## Calculated maximum shift of a host atom and defect formation energy of point defects in crystals that contain zinc

For 9 point defects in crystals that contain zinc we calculated the maximum shift of a host atom and defect formation energy with PET-MAD-S 1.6 in UPET 0.3.1, and the results are in the table below.

| crystal | crystal structure | defect | max. shift of a host atom (Å) | defect formation energy (eV) |
|---|---|---|---|---|
| Zn3Cd2S5 | R3m | S vacancy (site 1 of 5), cell of 29 atoms | 0.54 | 2.509 |
| ZnAgPt2 | Pmmm | Zn-on-Pt antisite, +1% biaxial strain in the (100) plane, cell of 32 atoms | 0.33 | −0.420 |
| Zn4Te2SeS | P-42m | Te-on-S antisite, cell of 32 atoms | 0.22 | 0.668 |
| ZnSnAs2 | R3m | Zn vacancy, cell of 27 atoms | 0.17 | 2.756 |
| ZnPd | P4/mmm | H interstitial, cell of 33 atoms | 0.15 | 0.833 |
| KLaZnH6 | P3m1 | K vacancy, cell of 53 atoms | 0.11 | 1.553 |
| Zn2CdS3 | P3m1 | Zn vacancy (site 2 of 4), cell of 35 atoms | 0.10 | 4.629 |
| ZnAl2 | P-3m1 | C interstitial, cell of 25 atoms | 0.08 | 1.471 |
| ZnAlGaSe4 | I-4 | Ga-on-Al antisite, cell of 35 atoms | 0.03 | 0.768 |

We see no clear connection between the defect formation energy and the maximum shift of a host atom here. Of all crystals in the table, the S vacancy in Zn3Cd2S5 has the largest maximum shift of a host atom (0.54 Å) and the Ga-on-Al antisite in ZnAlGaSe4 the smallest maximum shift of a host atom (0.03 Å). The 3 crystals that contain sulfur have a mean maximum shift of a host atom of 0.29 Å, the others one of 0.15 Å. For the defect energies, atoms are exchanged with the pure elements, and the defects carry no charge.